Below are 16 films that contain germanium with their surface energy and mean nearest-neighbour distance. Each value was calculated in MACE with MACE-MPA-0.

| crystal | crystal structure | film | surface energy (J/m²) | mean nearest-neighbour distance (Å) |
|---|---|---|---|---|
| BeGeAsP(11-20) | R3m | 9.5 Å | 0.6 | 2.23 |
| HfTiSiGe(010) | P2_1/m | 5.5 Å | 1.7 | 2.55 |
| LaPt2SiGe(100) | P4/nmm | 8.7 Å | 1.0 | 2.59 |
| WMoSi2Ge2(010) | Amm2 | 9.3 Å | 1.6 | 2.58 |
| SrCu2Ge2(100) | I4/mmm | 6.3 Å | 0.9 | 2.61 |
| Pd2SiGe(001) | P2_1/m | 6.3 Å | 1.0 | 2.48 |
| NiPdGe2(010) | Pmn2_1 | 16.7 Å | 1.2 | 2.44 |
| CoGe(100) | C2/m | 11.6 Å | 1.7 | 2.38 |
| TiGe2(001) | Fddd | 6.6 Å | 1.4 | 2.65 |
| TiNbGe4(110) | F222 | 4.4 Å | 1.2 | 2.63 |
| Si2GeC(11-20) | R3m | 7.0 Å | 1.0 | 2.01 |
| MgGeN2(11-20) | P3m1 | 6.4 Å | 1.3 | 1.87 |
| NiPd2RuGe2(001) | P-4m2 | 6.4 Å | 1.1 | 2.57 |
| Pt3Ge(010) | C2/m | 3.9 Å | 1.5 | 2.42 |
| ZnGeP2(110) | I-42d | 3.8 Å | 0.6 | 2.32 |
| Ni2SiGe(010) | P2_1/m | 3.4 Å | 1.3 | 2.26 |

In this table, the surface energy says little about the mean nearest-neighbour distance.